# Table: volume per atom and density of crystals of space group P-6m2 that contain cadmium

Calculated volume per atom and density for 9 crystals of space group P-6m2 that contain cadmium are tabulated here. Method: PET-OMat-S, program: UPET 0.3.1. The atomic mass column is taken from the formula and was not calculated.

| crystal | volume per atom (Å³) | density (g/cm³) | mean atomic mass (u) |
|---|---|---|---|
| Mg6InCd | 22.3 | 3.480 | 46.63 |
| SrCdGe | 28.3 | 5.324 | 90.89 |
| BaMn2CdO6 | 13.4 | 5.646 | 45.56 |
| Cd2BiCl | 34.2 | 5.700 | 117.31 |
| CdPb4S5 | 31.6 | 5.786 | 110.15 |
| MgCdTe2 | 28.0 | 5.807 | 97.98 |
| Cd2AsBr | 26.3 | 5.994 | 94.91 |
| In2CdGeO6 | 13.7 | 6.193 | 51.07 |
| CdNi2Ag2Ge | 15.4 | 9.311 | 86.36 |

CdNi2Ag2Ge has the highest density (9.311 g/cm³), Mg6InCd the lowest (3.480 g/cm³). Across these entries the volume per atom and the density vary without a clear pattern between them.

Mean atomic mass in u, divided by volume per atom in Å³, then times 1.6605: that is the density in g/cm³. The 3 crystals that contain germanium have a mean density of 6.943 g/cm³. The others average 5.402 g/cm³.